Below are calculated net spin moments per atom for 8 crystals that contain tellurium. Method: HSE06, program: the unnamed code. These runs start from structures that PBEsol had already relaxed. Mean atomic mass is listed for reference. It follows from the formula.

| crystal | structure | net moment per atom (μB) | mean atomic mass (u) |
|---|---|---|---|
| Mn2TeSe | P-6m2 | 0.000 | 79.11 |
| Na2Cu2TeO6 | C2/m | 0.000 | 36.06 |
| Sr2NiTeO6 | I4/m | 0.200 | 45.75 |
| Sr2CoTeO6 | I4/m | 0.300 | 45.78 |
| Sr2FeTeO6 | I4/m | 0.412 | 45.47 |
| GaFe2AgTe4 | Aem2 | 1.000 | 99.96 |
| GaFe2AgTe4 | P1 | 1.000 | 99.96 |
| MnTe | rock salt | 2.482 | 91.27 |

For the 4 crystals that contain oxygen, the net spin moment per atom averages 0.228 μB. The others average 1.121 μB. Net spin moment per atom and mean atomic mass tend to move together here. The crystals with a larger net spin moment per atom mostly show a higher mean atomic mass. Compare Sr2FeTeO6 and Mn2TeSe: Sr2FeTeO6 has a net spin moment per atom of 0.412 μB and Mn2TeSe one of 0.000 μB, so Sr2FeTeO6 has the larger net spin moment per atom. Its mean atomic mass is lower, though: 45.47 u for Sr2FeTeO6, 79.11 u for Mn2TeSe.